Using VASP at the rSCAN level, we calculated the minimum direct gaps of 10 crystals that contain hafnium. The values are listed below. Before these calculations, all structures were relaxed using r2SCAN. The mean atomic mass is determined by the formula and does not depend on the calculations.

```
crystal     structure  minimum direct gap (eV)  mean atomic mass (u)
HfWO5            I4mm                      2.0                 63.19
HfSnS4            I-4                      2.0                 70.91
Ba2HfTiO6      P4/mmm                      2.4                 59.70
Sr2HfPbO6       Fm-3m                      3.2                 65.69
Sr2HfSnO6      P4/mmm                      3.8                 56.84
Hf4ZnCdO10       Amm2                      4.2                 65.73
SrHfAl2O6         R32                      4.3                 41.61
HfTiSi2O8          P3                      4.7                 34.21
MgHf2ZnO6          R3                      5.0                 54.27
HfSi3O8         P-4m2                      5.3                 32.56
```

There is a general tendency for the mean atomic mass to fall as the minimum direct gap rises: a larger minimum direct gap mostly goes with a lower mean atomic mass. Hf4ZnCdO10 and Ba2HfTiO6 go against this tendency. The minimum direct gap is larger for Hf4ZnCdO10 (4.2 eV) than for Ba2HfTiO6 (2.4 eV), whereas the mean atomic mass of Hf4ZnCdO10, 65.73 u, is higher than that of Ba2HfTiO6, 59.70 u.